This table lists 9 point defects in crystals that contain zinc with their maximum atomic spin moment and maximum gap near the Fermi level. All values were calculated with PBE in SIESTA. The geometries come from an earlier relaxation with PBEsol.

| crystal | crystal structure | defect | max. spin moment of an atom (μB) | max. gap near the Fermi level (eV) |
|---|---|---|---|---|
| Mg3Zn2O5 | R-3m | Zn vacancy, cell of 39 atoms | 0.209 | 3.068 |
| ScZnGaO4 | R3m | Ga vacancy, cell of 27 atoms | 0.343 | 2.769 |
| MgZnO2 | Pmn2_1 | Zn vacancy, +2% biaxial strain in the (001) plane, cell of 31 atoms | 0.365 | 2.196 |
| MgZnSn2O6 | R3 | In-doped, cell of 40 atoms | 0.086 | 1.957 |
| ZnIn2O4 | spinel | Zn vacancy, cell of 27 atoms | 0.390 | 1.462 |
| ZnCoO3 | R-3 | Mg-doped, cell of 40 atoms | 0.709 | 0.559 |
| InGaZnO4 | R3m | Hg-doped, cell of 28 atoms | 0.231 | 0.527 |
| MnZnSe2 | R3m | Zn vacancy, cell of 27 atoms | 4.540 | 0.288 |
| ZnCo2S4 | spinel | Mn-doped, cell of 28 atoms | 2.054 | 0.210 |

As a tendency, maximum gap near the Fermi level drops as maximum atomic spin moment grows. Entries with a larger maximum atomic spin moment generally show a smaller maximum gap near the Fermi level. Not every pair follows this. The Ga vacancy in ScZnGaO4 has a larger maximum atomic spin moment than In-doped MgZnSn2O6, 0.343 μB against 0.086 μB, yet its maximum gap near the Fermi level is larger: 2.769 eV against 1.957 eV. A mean maximum gap near the Fermi level of 2.407 eV is found for the 3 crystals that contain magnesium, and one of 0.969 eV for all others.